Here you will find calculated values of the band gaps for 18 crystals that contain oxygen. The calculations were done with PBE0 in VASP 6.6.1. The geometries were not relaxed with the method used for the values here, but with PBEsol. Unlike the other columns, the mean atomic mass was not calculated but taken from the formula of each crystal.

| crystal | structure | band gap (eV) | mean atomic mass (u) |
|---|---|---|---|
| P2O3 | Pccn | 4.3 | 22 |
| Al2O3 | R-3 | 8.5 | 20 |
| ScTaPb2O6 | Fm-3m | 4.8 | 74 |
| HfO2 | I4_1/amd | 6.9 | 70 |
| YScSi2O7 | C2 | 7.5 | 27 |
| TiGe3O8 | P-43m | 3.0 | 33 |
| V2O5 | Pmmn | 4.1 | 26 |
| Ge3PbO8 | Immm | 2.9 | 46 |
| Sb2O3 | Pccn | 3.7 | 58 |
| Ba3Sc2O5F2 | I4/mmm | 6.3 | 52 |
| Ta2O5 | Pbam | 5.2 | 63 |
| Sr2TiSnO6 | I4/m | 5.5 | 44 |
| Ti3GeO8 | P3m1 | 5.8 | 29 |
| Ba2HfTiO6 | P4mm | 4.7 | 60 |
| LaYAg2W4O16 | C2 | 5.1 | 60 |
| SnSiO4 | C222_1 | 5.6 | 35 |
| Ba2ZrTiO6 | P4mm | 4.7 | 51 |
| LaCuO2 | R-3m | 4.5 | 59 |

There is no clear connection between the mean atomic mass and the band gap among these crystals.

These results do not tell whether every crystal listed can actually be made. Some are known only from calculations.